Computed defect formation energy, maximum shift of a host atom and outward shift of the neighbours of selected carbon vacancies

Here we collect calculated defect formation energy, maximum shift of a host atom and outward shift of the neighbours for 14 carbon vacancies. The calculations used MACE-MPA-0 and were run in MACE 0.3.16.

| crystal | crystal structure | defect | defect formation energy (eV) | max. shift of a host atom (Å) | mean outward shift of neighbours (Å) |
|---|---|---|---|---|---|
| CaCO3 | R-3c | C vacancy, cell of 29 atoms | 6.996 | 1.12 | -0.47 |
| Si2SnC3 | P3m1 | C vacancy (site 4 of 6), cell of 35 atoms | 2.972 | 0.19 | -0.02 |
| SiSnC2 | P3m1 | C vacancy (next to 4 Si), cell of 31 atoms | 2.532 | 0.24 | -0.03 |
| Hf3CN2 | P2_1/m | C vacancy, cell of 23 atoms | 2.302 | 0.06 | 0.05 |
| Si4SnC5 | P3m1 | C vacancy (site 4 of 5), cell of 29 atoms | 2.267 | 0.17 | 0.01 |
| HfTiCN | I-4m2 | C vacancy (next to 4 Hf and 2 Ti), cell of 31 atoms | 2.007 | 0.15 | 0.07 |
| NbSi3C4 | P3m1 | C vacancy (site 2 of 4), cell of 31 atoms | 1.983 | 0.18 | 0.02 |
| TiSi4C5 | R3m | C vacancy (site 3 of 5), cell of 39 atoms | 1.780 | 0.22 | -0.02 |
| ScZr2CN2 | P3m1 | C vacancy, cell of 23 atoms | 1.435 | 0.09 | 0.08 |
| ZrHf3C4 | Cmmm | C vacancy (next to 4 Hf and 2 Zr), cell of 31 atoms | 1.265 | 0.11 | 0.09 |
| Ti2CN | R-3m | C vacancy, cell of 27 atoms | 1.152 | 0.12 | 0.12 |
| TaNb2C3 | P2/m | C vacancy (site 2 of 4), cell of 23 atoms | 0.073 | 0.08 | 0.07 |
| Si3GeC2 | C2 | C vacancy (site 2 of 3), cell of 35 atoms | -0.450 | 0.41 | 0.06 |
| TiC | rock salt | C vacancy, cell of 31 atoms | -1.135 | 0.11 | 0.11 |

The C vacancy in CaCO3 has the highest defect formation energy in the table (6.996 eV), and the C vacancy in TiC the lowest (-1.135 eV). The defect formation energy and the outward shift of the neighbours tend to move in opposite directions here: a higher defect formation energy usually comes with a smaller outward shift of the neighbours. Compare the C vacancy in Hf3CN2 with the C vacancy in TiSi4C5. Although the C vacancy in Hf3CN2 has the higher defect formation energy (2.302 eV versus 1.780 eV), its outward shift of the neighbours of 0.05 Å is larger than the -0.02 Å of the C vacancy in TiSi4C5. The defect energies given here are for neutral defects, with atoms exchanged with the pure elements.